Calculations with PET-OMat-S, performed in UPET 0.3.1, yield the transverse speed of sound, Young's modulus and mean nearest-neighbour distance of the 11 crystals of space group P4_2/mnm listed below. The column of mean atomic masses does not derive from the calculations. It follows from the composition given by the formula.

```
crystal	transverse speed of sound (km/s)	Young's modulus (GPa)	mean atomic mass (u)	mean nearest-neighbour distance (Å)
Tl3Ru	1.659	84	178.6	2.750
In3Fe	2.256	102	100.1	2.629
ZnSe	2.007	52	72.2	2.462
TiNi4As2	2.584	144	61.8	2.386
MnF2	2.784	77	31.0	2.148
CaTa2O6	3.294	202	55.3	2.034
Ta2PtO6	2.578	172	72.6	2.026
NiF2	3.131	120	32.2	2.023
ZnO	2.593	96	40.7	1.971
TiO2	5.148	280	26.6	1.962
SiO2	6.828	466	20.0	1.774
```

The transverse speed of sound and the mean atomic mass tend to move in opposite directions across the table. The tendency does not hold for CaTa2O6 and MnF2. With a transverse speed of sound of 3.294 km/s, CaTa2O6 exceeds MnF2 (2.784 km/s), but the mean atomic mass of CaTa2O6, 55.3 u, is higher than that of MnF2, 31.0 u. The transverse speed of sound ranges from 1.659 km/s for Tl3Ru to 6.828 km/s for SiO2. The mean transverse speed of sound is 4.088 km/s over the 5 crystals that contain oxygen and 2.403 km/s over the remaining ones.